## Crystals of the NiAs type: calculated densities of states near the Fermi level

Calculations with PBE in FLEUR were carried out for 8 crystals of the NiAs type, and the resulting densities of states near the Fermi level are collected below. Prior to these calculations, the structures had been relaxed with r2SCAN. Unlike the other values, the mean atomic mass was not calculated but taken from the formula.

```
crystal  DOS within 0.2 eV of the Fermi level (states/eV per atom)  mean atomic mass (u)
TlSe                                                           0.3                141.68
InS                                                            0.3                 73.44
SiC                                                            0.1                 20.05
PtSb                                                           0.5                158.42
InSe                                                           0.4                 96.90
AuSn                                                           0.3                157.84
NbN                                                            0.2                 53.46
AgSn                                                           0.4                113.29
```

Values of the density of states near the Fermi level range from 0.1 states/eV per atom for SiC to 0.5 states/eV per atom for PtSb. A higher mean atomic mass mostly goes with a higher density of states near the Fermi level. The tendency does not hold for AuSn compared with InSe. With mean atomic mass values of 157.84 u and 96.90 u, their densities of states near the Fermi level are 0.3 states/eV per atom and 0.4 states/eV per atom, so the density of states near the Fermi level of AuSn is lower. For PtSb (158.42 u) and AuSn (157.84 u), the mean atomic mass is nearly the same, whereas the density of states near the Fermi level is 0.5 states/eV per atom for the former and 0.3 states/eV per atom for the latter.